Calculated maximum gap near the Fermi level and outward shift of the neighbours of silicon vacancies

The following table gives maximum gap near the Fermi level and outward shift of the neighbours for 9 silicon vacancies. These are calculated values, obtained with VASP at the PBEsol level.

\begin{tabular}{lrrrr}
\hline
crystal & crystal structure & defect & max. gap near the Fermi level (eV) & mean outward shift of neighbours (Å) \\
\hline
MgSiN2 & Pna2\_1 & Si vacancy, cell of 31 atoms & 3.0 & 0.21 \\
Si4SnC5 & R3m & Si vacancy (site 2 of 4), cell of 39 atoms & 0.5 & 0.26 \\
Zr3SiO8 & P-43m & Si vacancy, cell of 47 atoms & 3.6 & 0.27 \\
YTaSi2O8 & I-4 & Si vacancy (site 1 of 2), cell of 23 atoms & 2.8 & 0.26 \\
ZrSiO4 & I4\_1/amd & Si vacancy, cell of 35 atoms & 3.7 & 0.04 \\
Si7Ge & R3m & Si vacancy (site 5 of 7), cell of 31 atoms & 0.2 & 0.17 \\
SiC & R3m & Si vacancy (site 2 of 5), cell of 39 atoms & 0.4 & 0.25 \\
Li2TiSiO5 & P4/nmm & Si vacancy, cell of 35 atoms & 2.2 & -0.21 \\
SiGeN2O & Cm & Si vacancy, −2.25\% biaxial strain in the (100) plane, cell of 29 atoms & 2.6 & -0.06 \\
\hline
\end{tabular}

For this set of crystals, knowing the outward shift of the neighbours gives little guide to the maximum gap near the Fermi level. Averaged over the 5 crystals that contain oxygen, the maximum gap near the Fermi level is 3.0 eV. For the others the mean is 1.0 eV.